Here we report calculated longitudinal speed of sound, Poisson's ratio and elastic constant C44 for 7 crystals that contain zirconium. All values come from MACE-MPA-0+D3(BJ) calculations run in MACE.

| crystal | longitudinal speed of sound (km/s) | Poisson's ratio | C44 (GPa) |
|---|---|---|---|
| Zr2GeSnO8 (I-42m) | 7.1 | 0.347 | 47.62 |
| SrZrO3 (P4/mbm) | 7.1 | 0.250 | 86.19 |
| Zr3Si3N8 (R3) | 7.1 | 0.292 | 59.16 |
| BaSrZr2O6 (Fm-3m) | 7.0 | 0.262 | 75.21 |
| NaLaZr2O6 (P4/mmm) | 7.1 | 0.323 | 44.48 |
| ZrPtSn (half-Heusler) | 4.6 | 0.334 | 66.01 |
| Zr5SiN8 (R-3m) | 7.0 | 0.346 | 48.99 |

The Poisson's ratio and the elastic constant C44 largely run against each other here: a higher Poisson's ratio usually comes with a lower elastic constant C44. The trend does not hold for Zr5SiN8 and NaLaZr2O6. Although the Poisson's ratio of Zr5SiN8 is higher (0.346 versus 0.323), its elastic constant C44 (48.99 GPa) is higher than that of NaLaZr2O6 (44.48 GPa). The elastic constant C44 is highest for SrZrO3 (86.19 GPa) and lowest for NaLaZr2O6 (44.48 GPa).